# Formation energy, transverse speed of sound, mean nearest-neighbour distance and effective hole mass across crystals of 5 elements

Tabulated are calculated formation energy, transverse speed of sound, mean nearest-neighbour distance and effective hole mass (PBEsol, VASP 6.6.1) for 8 crystals of 5 elements.

```json
[
  {"crystal": "Mg2Ge2SbAs2P (C2)", "formation energy (eV/atom)": -0.186, "transverse speed of sound (km/s)": 2.4, "mean nearest-neighbour distance (Å)": 2.45, "hole mass (mₑ)": 0.14},
  {"crystal": "Ag2HgSiTe3S (Cm)", "formation energy (eV/atom)": -0.126, "transverse speed of sound (km/s)": 1.4, "mean nearest-neighbour distance (Å)": 2.45, "hole mass (mₑ)": 0.14},
  {"crystal": "Al3Ga3Sb2As3P (P31m)", "formation energy (eV/atom)": -0.288, "transverse speed of sound (km/s)": 2.9, "mean nearest-neighbour distance (Å)": 2.45, "hole mass (mₑ)": 0.18},
  {"crystal": "Ca3Ga3Ge2SnH3 (R3)", "formation energy (eV/atom)": -0.464, "transverse speed of sound (km/s)": 2.9, "mean nearest-neighbour distance (Å)": 2.09, "hole mass (mₑ)": 0.20},
  {"crystal": "Cs2AgBiI5Br (I4mm)", "formation energy (eV/atom)": -1.075, "transverse speed of sound (km/s)": 1.3, "mean nearest-neighbour distance (Å)": 3.13, "hole mass (mₑ)": 0.31},
  {"crystal": "CuAg2Se3C3N3 (Cm)", "formation energy (eV/atom)": 0.344, "transverse speed of sound (km/s)": 1.5, "mean nearest-neighbour distance (Å)": 1.56, "hole mass (mₑ)": 0.51},
  {"crystal": "CaMgInAgSe4 (I-4)", "formation energy (eV/atom)": -0.904, "transverse speed of sound (km/s)": 1.4, "mean nearest-neighbour distance (Å)": 2.61, "hole mass (mₑ)": 0.58},
  {"crystal": "HfSiGeSnO8 (Cmm2)", "formation energy (eV/atom)": -2.394, "transverse speed of sound (km/s)": 4.2, "mean nearest-neighbour distance (Å)": 1.87, "hole mass (mₑ)": 1.52}
]
```

The transverse speed of sound is highest for HfSiGeSnO8, at 4.2 km/s, and lowest for Cs2AgBiI5Br, at 1.3 km/s. Where the transverse speed of sound is higher, the mean nearest-neighbour distance is usually smaller. Al3Ga3Sb2As3P and CuAg2Se3C3N3 run against this trend. The transverse speed of sound of Al3Ga3Sb2As3P is higher (2.9 km/s against 1.5 km/s), but its mean nearest-neighbour distance is larger (2.45 Å against 1.56 Å).